**Table: mean nearest-neighbour distance and formation energy for crystals that contain zirconium**

For this entry we calculated the mean nearest-neighbour distance and formation energy of 10 crystals that contain zirconium, using PET-OMAD-S as implemented in UPET.

```
crystal       structure  mean nearest-neighbour distance (Å)  formation energy (eV/atom)
ZrHfCN            I-4m2                                2.277                      −1.539
Zr4AlCd           P-6m2                                2.840                      −0.211
Zr3Hf3TiN7         I4mm                                2.206                      −1.934
ZrHf2MoSi8         C222                                2.583                      −0.600
ZrHfTi2Si3Ge         Pm                                2.547                      −0.849
Zr2Hf2CN3          Cmmm                                2.269                      −1.763
ZrHfTi2Nb2N6         C2                                2.148                      −1.693
ZrNb2PdSi4           Pm                                2.508                      −0.625
ZrTi2Nb2N5          R3m                                2.158                      −1.634
Zr2Hf5C7           C2/m                                2.306                      −0.987
```

Crystals with a higher formation energy tend to have a larger mean nearest-neighbour distance as well, though this is a tendency and not a strict rule. For ZrHfTi2Nb2N6 and Zr3Hf3TiN7 the rule breaks down. The formation energy is −1.693 eV/atom for ZrHfTi2Nb2N6 and −1.934 eV/atom for Zr3Hf3TiN7, while the mean nearest-neighbour distance is 2.148 Å for ZrHfTi2Nb2N6 and 2.206 Å for Zr3Hf3TiN7, so the mean nearest-neighbour distance of ZrHfTi2Nb2N6 is smaller. The largest mean nearest-neighbour distance belongs to Zr4AlCd, with 2.840 Å, and the smallest mean nearest-neighbour distance to ZrHfTi2Nb2N6, with 2.148 Å.